Listed: 9 crystals of space group C2/m, with their bulk modulus and Young's modulus from MACE-MPA-0 calculations in MACE 0.3.16.

| crystal | bulk modulus (GPa) | Young's modulus (GPa) |
|---|---|---|
| TiPtSn2Se8 | 28.1 | 35 |
| BaSrAl4Ga4 | 50.7 | 74 |
| Al6Co | 103.1 | 78 |
| YSc3In2P6 | 86.7 | 106 |
| Co4PtSi10 | 170.3 | 139 |
| MnCoGe2 | 93.9 | 166 |
| Ca2HfRuO6 | 165.6 | 170 |
| Al5Cu3Ru2 | 156.0 | 176 |
| IrRu3O8 | 239.2 | 212 |

Young's modulus and bulk modulus mostly rise together: a higher Young's modulus usually means a higher bulk modulus. This does not hold for Al5Cu3Ru2 and Co4PtSi10. The Young's modulus of Al5Cu3Ru2, 176 GPa, exceeds the 139 GPa of Co4PtSi10, but the bulk modulus of Al5Cu3Ru2 is lower: 156.0 GPa against 170.3 GPa.